**Calculated longitudinal speed of sound and Debye temperature for crystals of two elements**

PET-OMAD-S calculations in UPET 0.3.1 gave the longitudinal speed of sound and Debye temperature listed here for 12 crystals of two elements.

```
crystal   structure  longitudinal speed of sound (km/s)  elastic Debye temperature (K)
BaPb           Cmcm                                2.28                            122
YAu       CsCl type                                3.56                            213
AuPt3    Cu3Au type                                3.73                            187
AuPt        WC type                                3.78                            203
ZrPt3    Cu3Au type                                4.52                            324
Ta3Al5         Pmmm                                5.40                            410
NbRh         P4/mmm                                5.48                            359
GaP            R-3m                                5.58                            389
CaSi2        P4_332                                5.71                            278
LaPd3    Cu3Au type                                5.99                            416
HfO2           Pa-3                                6.10                            479
Mg3P2         P-3m1                                6.52                            430
```

On the whole, a higher longitudinal speed of sound went with a higher Debye temperature in this table. Against this tendency, CaSi2 had a higher longitudinal speed of sound than Ta3Al5 (5.71 km/s and 5.40 km/s) but a lower Debye temperature (278 K and 410 K). Of the crystals listed, Mg3P2 had the highest longitudinal speed of sound, 6.52 km/s, and BaPb the lowest longitudinal speed of sound, 2.28 km/s.